**Outward shift of the neighbours and maximum shift of a host atom for point defects in crystals that contain chromium**

The following table gives outward shift of the neighbours and maximum shift of a host atom for 9 point defects in crystals that contain chromium. These are calculated values, obtained with UPET 0.3.1 at the PET-OMat-S level.

| crystal | crystal structure | defect | mean outward shift of neighbours (Å) | max. shift of a host atom (Å) |
|---|---|---|---|---|
| LaCr2BO6 | R32 | La vacancy, cell of 39 atoms | -0.45 | 0.59 |
| SrCrO3 | cubic perovskite | Cr vacancy, cell of 39 atoms | 0.23 | 0.32 |
| CrCuS2 | R3m | Cr vacancy, +3% biaxial strain in the (0001) plane, cell of 27 atoms | 0.03 | 0.28 |
| Li4CrMoO8 | Amm2 | Cr-on-Li antisite (site 2 of 3), cell of 28 atoms | -0.09 | 0.23 |
| CrAgS2 | R3m | Ag vacancy, −2% biaxial strain in the (0001) plane, cell of 27 atoms | -0.01 | 0.23 |
| CrSb2 | I4/mcm | Sb vacancy, cell of 23 atoms | 0.11 | 0.17 |
| Cr2FeO4 | spinel | Fe vacancy, cell of 27 atoms | 0.09 | 0.09 |
| CaCrO4 | I4_1/amd | Ca vacancy, cell of 35 atoms | 0.06 | 0.08 |
| CrSi2 | P6_222 | Cr-on-Si antisite, cell of 27 atoms | 0.00 | 0.07 |

The maximum shift of a host atom shows no clear dependence on the outward shift of the neighbours in these results. The outward shift of the neighbours ranges from -0.45 Å for the La vacancy in LaCr2BO6 to 0.23 Å for the Cr vacancy in SrCrO3.